## Calculated effective electron mass and minimum direct gap for single layers

Here are 8 single layers together with their effective electron mass and minimum direct gap. These values are calculated, not measured: the method is rSCAN, and the program is GPAW.

```
crystal,electron mass (mₑ),minimum direct gap (eV)
CdSnTe2,0.31,1.5
CdSnSe2,0.32,2.0
CdSnS2,0.37,2.4
CdI2,0.47,3.1
PbI2,0.28,3.2
CdF2,0.54,4.6
MgI2,0.39,4.7
CaI2,0.65,4.9
```

There is a clear tendency here: where the effective electron mass is larger, the minimum direct gap is usually larger too. Compare CdSnSe2 and PbI2. CdSnSe2 has the larger effective electron mass, 0.32 mₑ against 0.28 mₑ. But its minimum direct gap, 2.0 eV, is smaller than the 3.2 eV of PbI2.